### Computed work function, mean nearest-neighbour distance and net spin moment per atom for films that contain copper

We consider 8 films that contain copper. Their work function, mean nearest-neighbour distance and net spin moment per atom were calculated at the PBEsol level with the unnamed plane-wave code and are listed in the table.

| crystal | crystal structure | film | work function (eV) | mean nearest-neighbour distance (Å) | net moment per atom (μB) |
|---|---|---|---|---|---|
| CoCuAg2(010) | C2/m | 6.7 Å | 4.40 | 2.4892 | 0.435 |
| RbCuBr3(010) | Pbcn | 12.2 Å | 4.92 | 2.6421 | 0.184 |
| MnInCu4(10-10) | P6_3mc | 12.7 Å | 4.52 | 2.5120 | 0.664 |
| Al2CoCu(110) | P4/mmm | 10.1 Å | 4.80 | 2.4402 | 0.088 |
| CoCu4(100) | C2/m | 7.3 Å | 4.80 | 2.4561 | 0.307 |
| CoCu2(100) | C2/m | 18.4 Å | 5.07 | 2.4485 | 0.485 |
| CoCuPt2(110) | Pmmm | 8.6 Å | 5.29 | 2.5640 | 0.661 |
| CoCu(11-20) | WC type | 7.4 Å | 4.53 | 2.3582 | 0.842 |

No systematic connection between the mean nearest-neighbour distance and the work function is apparent in these results. Of all entries, CoCuPt2(110) shows the largest work function and CoCuAg2(010) the smallest, at 5.29 eV and 4.40 eV respectively.